For each of 17 crystals of space group P3m1 that contain nitrogen, the table shows the mean nearest-neighbour distance and maximum zone-centre phonon frequency without LO shift. These figures were computed with r2SCAN, using the unnamed code.

```
crystal,mean nearest-neighbour distance (Å),"max. phonon at Γ, no LO shift (cm⁻¹)"
InSbAsN,2.3462,459.3
GaInAsN,2.2442,505.4
GaIn3AsN3,2.1925,553.2
Ga2PN,2.0668,577.7
Zr2MoC2N,2.2465,608.6
Hf2TaC2N,2.2423,622.1
Ga6AsPN4,2.0318,657.6
Al2PN,2.0235,661.0
HfCdN2,2.1793,666.0
AlInSbN,2.1570,674.7
ZrTaCN,2.2352,709.8
HfWCN,2.2127,712.9
TaCr3CN3,2.0489,744.8
Al5GaP3N3,2.0336,769.0
AlGa5N6,1.9299,796.1
AlBPN,1.7716,832.6
AlGaAs2N4,1.9109,857.4
```

There is a broad trend in the table. A higher maximum zone-centre phonon frequency without LO shift tends to go with a smaller mean nearest-neighbour distance, though not in every case. ZrTaCN and Ga2PN go against this. Although ZrTaCN has the higher maximum zone-centre phonon frequency without LO shift of the two (709.8 cm⁻¹ and 577.7 cm⁻¹), its mean nearest-neighbour distance of 2.2352 Å is larger than the 2.0668 Å of Ga2PN.